Calculations with revPBE in SIESTA have now been completed for 17 crystals that contain zinc, and the table presents the resulting maximum zone-centre phonon frequency without LO shift and volume per atom. It should be stated that the mean atomic mass follows from the formula alone and is not a calculated quantity.

```
crystal              max. phonon at Γ, no LO shift (cm⁻¹)  mean atomic mass (u)  volume per atom (Å³)
ZnNiRu2 (P4/mmm)                                    245.1                    82                 13.38
CdZnS2 (P3m1)                                       298.7                    60                 24.15
Cu2ZnSnS4 (I-4)                                     315.0                    55                 21.43
Zn2SeS (Pmn2_1)                                     289.9                    60                 23.12
ZnF2 (P4_2/mnm)                                     477.1                    34                 12.70
ZnIr2B2 (I4/mmm)                                    700.4                    94                 11.47
TaZn2 (cubic Laves)                                 350.2                   104                 15.23
ZnAl2Pd (Heusler)                                   223.0                    56                 15.33
ZnSnN2 (P3m1)                                       587.1                    53                 14.57
ZrZnCu2S4 (I-4)                                     350.4                    51                 21.16
ZnPbS2 (P3m1)                                       284.1                    84                 28.53
MgZnS2 (P3m1)                                       347.0                    38                 22.77
MgZnF4 (Cmmm)                                       478.6                    28                 12.41
ZnGeN2 (P3m1)                                       725.7                    42                 12.37
ZnSiN2 (P3m1)                                       986.4                    30                 10.97
ZnHgS2 (P3m1)                                       297.0                    83                 24.65
ZnSnAs2 (I-42d)                                     215.6                    83                 27.79
```

At the upper end of the range, ZnSiN2 reaches a maximum zone-centre phonon frequency without LO shift of 986.4 cm⁻¹. At the lower end stands ZnSnAs2, with 215.6 cm⁻¹. On the whole, volume per atom and maximum zone-centre phonon frequency without LO shift move in opposite directions across the table, although individual crystals depart from this. MgZnS2 and ZnNiRu2 form an exception: the larger volume per atom belongs to MgZnS2 (22.77 Å³, compared with 13.38 Å³), whereas its maximum zone-centre phonon frequency without LO shift (347.0 cm⁻¹) is higher than that of ZnNiRu2 (245.1 cm⁻¹).